## Crystals that contain vanadium: mean nearest-neighbour distances

For 11 crystals that contain vanadium we ran PBEsol calculations in the unnamed code. The table shows the resulting mean nearest-neighbour distances. We list the mean atomic mass for reference. It is obtained from the formula alone.

```
crystal,structure,mean atomic mass (u),mean nearest-neighbour distance (Å)
CaVO3,Pnma,27.80,1.991
Sc3V3N8,P-6,28.55,1.817
VSbO4,Cmmm,39.45,1.987
HfVO4,Cmmm,48.90,1.951
Ti2Ta3V2C7,R-3m,58.90,2.146
VNi4Mo,Pmmn,63.61,2.501
TaVSi2,P-6m2,72.02,2.421
TaVSi2As2,P4mm,72.98,2.546
Nb5V4W,P4/mmm,85.21,2.719
ErV,WC type,109.10,2.981
VPt3,Cu3Au type,159.05,2.736
```

Crystals with a larger mean nearest-neighbour distance tend to have a higher mean atomic mass as well, though not in every case. The tendency does not hold for CaVO3 and HfVO4. The mean nearest-neighbour distance of CaVO3 is 1.991 Å and that of HfVO4 is 1.951 Å, but the mean atomic mass of CaVO3 (27.80 u) is lower than that of HfVO4 (48.90 u).